What follows are 9 single layers with their energy above the bulk, mean nearest-neighbour distance and in-plane Young's modulus. Every value comes from our own LDA calculations in SIESTA 5.4.2.

```
crystal	energy above the bulk (J/m²)	mean nearest-neighbour distance (Å)	in-plane Young's modulus (N/m)
TaSe2	0.53	2.583	93
Bi2Te3	0.39	3.077	55
Sb2Te2Se	0.40	2.947	62
MoSeS	0.30	2.437	126
Bi2Te2Se	0.36	3.035	58
GeSnSe2S2	0.25	2.516	72
WTeSe	0.31	2.597	112
ZrSe2	0.28	2.670	71
Sb2Te3	0.41	3.019	61
```

The in-plane Young's modulus ranges from 55 N/m for Bi2Te3 up to 126 N/m for MoSeS. There is a rough trend in the table: a higher in-plane Young's modulus mostly comes with a smaller mean nearest-neighbour distance. Take WTeSe (in-plane Young's modulus 112 N/m, mean nearest-neighbour distance 2.597 Å) and GeSnSe2S2 (in-plane Young's modulus 72 N/m, mean nearest-neighbour distance 2.516 Å). The first has the higher in-plane Young's modulus, but its mean nearest-neighbour distance is larger, which goes against the trend.